**Mean nearest-neighbour distance and formation energy of crystals that contain hafnium**

The entries in the table are the mean nearest-neighbour distance and formation energy of 15 crystals that contain hafnium, computed with rev-vdW-DF2 in CP2K.

| crystal | mean nearest-neighbour distance (Å) | formation energy (eV/atom) |
|---|---|---|
| HfTiTeSe3 (P2_1/m) | 2.657 | −1.128 |
| ZrHfTiSe6 (R3) | 2.618 | −1.294 |
| Hf3Se5S (P31m) | 2.613 | −1.484 |
| HfSeS (R3m) | 2.583 | −1.408 |
| Hf2Sn2TeS7 (Cm) | 2.557 | −0.981 |
| HfTiSn2Se3S5 (Pm) | 2.552 | −0.910 |
| HfS2 (CdI2 type) | 2.543 | −1.775 |
| Hf2Si3Ge5 (I-4m2) | 2.486 | 0.325 |
| Hf3TiS8 (P-3m1) | 2.482 | −1.740 |
| HfRh3Ir3As4 (Amm2) | 2.476 | −0.220 |
| HfSi2Te8C (P3m1) | 2.442 | 0.722 |
| ZrHfCl8 (P-1) | 2.389 | −2.043 |
| HfC (rock salt) | 2.314 | −1.149 |
| Hf4TaNb2C7 (Cm) | 2.257 | −0.978 |
| Zr2Hf2CN3 (R-3m) | 2.257 | −1.837 |

Knowing the formation energy of a crystal in this table tells us little about its mean nearest-neighbour distance.